The table below lists the band gap and net spin moment per atom of 7 crystals of space group R3 that contain oxygen, all calculated with LDA in GPAW 26.7.0.

| crystal | band gap (eV) | net moment per atom (μB) |
|---|---|---|
| CoGeBi2O6 | 0.00 | 0.300 |
| ScFe2BiO6 | 0.00 | 0.599 |
| LaScTiAlO6 | 0.00 | 0.100 |
| Cu2GeSnO6 | 0.00 | 0.200 |
| TiMn2SnO6 | 0.32 | 0.000 |
| HfTiMn2O6 | 0.62 | 0.000 |
| ZrTiMn2O6 | 0.95 | 0.000 |

The mean net spin moment per atom is 0.025 μB over the 4 crystals that contain titanium and 0.366 μB over the others. The net spin moment per atom and the band gap broadly run against each other here: where the first is larger, the second is usually smaller. Band gaps calculated with LDA are usually smaller than the measured ones.